Calculated maximum atomic spin moments for crystals of space group C2/m

For 7 crystals of space group C2/m, the table gives the maximum atomic spin moments as calculated with PBEsol in GPAW. We obtain the mean atomic mass from the formula alone, not from the calculations.

| crystal | max. spin moment of an atom (μB) | mean atomic mass (u) |
|---|---|---|
| CsCrBr3 | 3.4 | 84.92 |
| Co5Pd3 | 1.9 | 76.74 |
| Co3Se4 | 0.2 | 70.38 |
| CsCrCl3 | 3.4 | 58.25 |
| CsCrF3 | 3.4 | 48.38 |
| MnCr2S4 | 3.6 | 41.02 |
| Fe2P2O7 | 3.5 | 25.97 |

The maximum atomic spin moment ranges from 0.2 μB for Co3Se4 to 3.6 μB for MnCr2S4. The maximum atomic spin moment and the mean atomic mass mostly move in opposite directions in this table. The tendency fails for CsCrBr3 against Co3Se4: the maximum atomic spin moment of CsCrBr3 is larger (3.4 μB versus 0.2 μB), and still its mean atomic mass is higher (84.92 u versus 70.38 u). The mean maximum atomic spin moment comes to 3.5 μB for the 4 crystals that contain chromium, against 1.9 μB for the rest.